This section collects transverse speed of sound, Young's modulus and elastic constant C44 for 8 crystals that contain germanium. The values are results of PET-OMAD-S calculations carried out with UPET.

| crystal | transverse speed of sound (km/s) | Young's modulus (GPa) | C44 (GPa) |
|---|---|---|---|
| NaGe2 (CdI2 type) | 1.966 | 39.7 | 10.48 |
| Ge4SnTe2S3 (R3m) | 1.815 | 47.7 | 23.74 |
| TiGeSnC (P3m1) | 2.229 | 77.3 | 26.37 |
| ZnCu2GeS4 (I-42m) | 2.703 | 87.0 | 46.99 |
| Si3Ge5 (P-43m) | 3.217 | 110.8 | 55.54 |
| Zr2TaGe2 (P4/mbm) | 2.826 | 191.9 | 92.22 |
| Hf5GeN8 (F-43m) | 3.108 | 257.7 | 106.68 |
| Si3Ge3N8 (P3) | 4.988 | 271.3 | 99.93 |

Among these crystals, Si3Ge3N8 has the highest Young's modulus (271.3 GPa), while NaGe2 has the lowest (39.7 GPa). When the crystals are compared pairwise, the one with the higher elastic constant C44 mostly has the higher Young's modulus too. An exception is found in Hf5GeN8 and Si3Ge3N8. The elastic constant C44 is 106.68 GPa for Hf5GeN8 and 99.93 GPa for Si3Ge3N8, so Hf5GeN8 has the higher elastic constant C44, while its Young's modulus, 257.7 GPa, is lower than that of Si3Ge3N8, 271.3 GPa.